We calculate the minimum direct gap, mean nearest-neighbour distance and density of 10 crystals of three elements with PW91, using GPAW, and collect the results in the table below. The mean atomic mass follows from the formula alone and is not a result of the calculations.

```
crystal	structure	minimum direct gap (eV)	mean atomic mass (u)	mean nearest-neighbour distance (Å)	density (g/cm³)
Mg3ZnO4	P-6m2	2.715	25.3	2.0278	3.68
GaAlN2	P4/mmm	1.902	31.2	2.0939	5.63
KZnF3	cubic perovskite	5.354	32.3	2.2212	3.88
CaPdCl6	R-3	1.184	44.9	2.4089	2.95
In2CdO4	spinel	1.010	58.0	2.2094	6.73
Zn2SeS	R3m	1.341	60.4	2.3849	4.62
BaClF	P4/nmm	5.450	63.9	2.8611	4.44
Zn3CdSe4	Amm2	0.949	78.1	2.4922	4.95
Zr3HfSe8	P-4m2	0.381	90.3	2.6881	6.22
MgHgSe2	P3m1	0.311	95.7	2.6326	5.53
```

Crystals with a larger minimum direct gap tend to have a lower mean atomic mass, although the trend is not strict. BaClF departs from this trend: its minimum direct gap is larger than that of GaAlN2 (5.450 eV against 1.902 eV), yet its mean atomic mass is higher (63.9 u against 31.2 u). With 5.450 eV, BaClF tops the table in minimum direct gap, and MgHgSe2 comes last with 0.311 eV.